### Calculated shear modulus and refractive index across crystals that contain strontium

For 9 crystals that contain strontium, we calculate the shear modulus and refractive index with PBEsol, running the calculations in VASP, and collect the results in the table below. The mean atomic mass does not come from the calculations. It follows directly from the chemical formula.

```
crystal           structure  mean atomic mass (u)  shear modulus (GPa)  long-wavelength refractive index
Sr2CaSe3              P-3m1                    75                 30.5                               2.4
Sr3CdF8               Pm-3m                    44                 31.6                               1.6
Sr2PtSO6               C2/m                    50                 34.7                               2.0
SrCa2S3               P-3m1                    44                 38.8                               2.3
SrCdF4               P4/nmm                    46                 28.3                               1.6
SrCaO2                 R-3m                    40                 66.9                               2.0
BaSr5H3N3              P31m                    52                 24.4                               2.6
CsSrBr3    cubic perovskite                    92                  8.7                               1.7
BaSrF4               P4/nmm                    50                 29.3                               1.5
```

The shear modulus ranges from 8.7 GPa for CsSrBr3 up to 66.9 GPa for SrCaO2. Sort the crystals by shear modulus, and their mean atomic masses mostly run the other way.

The trend does not hold for Sr2CaSe3 and SrCdF4. The shear modulus of Sr2CaSe3 (30.5 GPa) exceeds that of SrCdF4 (28.3 GPa), while the mean atomic mass of Sr2CaSe3 (75 u) is higher than the 46 u of SrCdF4. The 3 crystals that contain calcium have a mean shear modulus of 45.4 GPa, while the others average 26.2 GPa.